Calculated surface energy and mean nearest-neighbour distance for films that contain silicon

The table lists 10 films that contain silicon. For each, it gives the surface energy and mean nearest-neighbour distance. All values were calculated with MACE-MPA-0 in MACE.

```
crystal         crystal structure    film  surface energy (J/m²)  mean nearest-neighbour distance (Å)
TiCoSi(10-10)               P-62m  20.6 Å                   2.71                                 2.41
WMoSi4(010)                  Cmmm  11.7 Å                   2.25                                 2.57
TiSiC2(11-20)              P6_3mc   4.8 Å                   1.97                                 1.86
ZrCuSi2(100)               P4/nmm   7.4 Å                   1.80                                 2.46
YNi2Si2(100)               I4/mmm   5.9 Å                   1.68                                 2.41
SiC(100)                     Pmma   4.5 Å                   1.64                                 1.75
TaWSi2Ge2(100)               C2/m   4.1 Å                   1.48                                 2.55
CeCu2SiGe(100)               I4mm   4.1 Å                   1.29                                 2.50
Zn2SiO4(010)                 Pbam   9.4 Å                   0.82                                 1.85
CaSi2(11-20)            CdI2 type   9.7 Å                   0.80                                 2.60
```

The top value of the mean nearest-neighbour distance belongs to CaSi2(11-20): 2.60 Å. The bottom value belongs to SiC(100): 1.75 Å. Sort the crystals by mean nearest-neighbour distance. The surface energy then shows no clear order. WMoSi4(010) and CaSi2(11-20) have nearly the same mean nearest-neighbour distance: 2.57 Å and 2.60 Å. Their surface energy differs clearly: 2.25 J/m² and 0.80 J/m².